# Band gaps computed for crystals of three elements

Here are 8 crystals of three elements with their band gaps. The values were calculated with r2SCAN+SOC, using the unnamed plane-wave code. I should add that the mean atomic mass was not calculated in the runs. You get it from the formula alone.

```
crystal	structure	band gap (eV)	mean atomic mass (u)
YNiC2	Amm2	0.0	42.91
BaZn2As2	I4/mmm	0.0	83.59
La3SbO3	C2/m	1.0	83.78
PbClF	P4/nmm	3.6	87.22
SrRu2As2	I4/mmm	0.0	87.92
BaFI	P4/nmm	4.1	94.41
EuCd2Sb2	P-3m1	0.0	124.06
CsSnI3	P4/mbm	0.1	126.46
```

I could not find any clear connection between the mean atomic mass and the band gap in these crystals. With a mean atomic mass of 87.22 u, PbClF is very close to SrRu2As2 at 87.92 u. Even so, the band gap of PbClF is 3.6 eV, clearly apart from the 0.0 eV of SrRu2As2.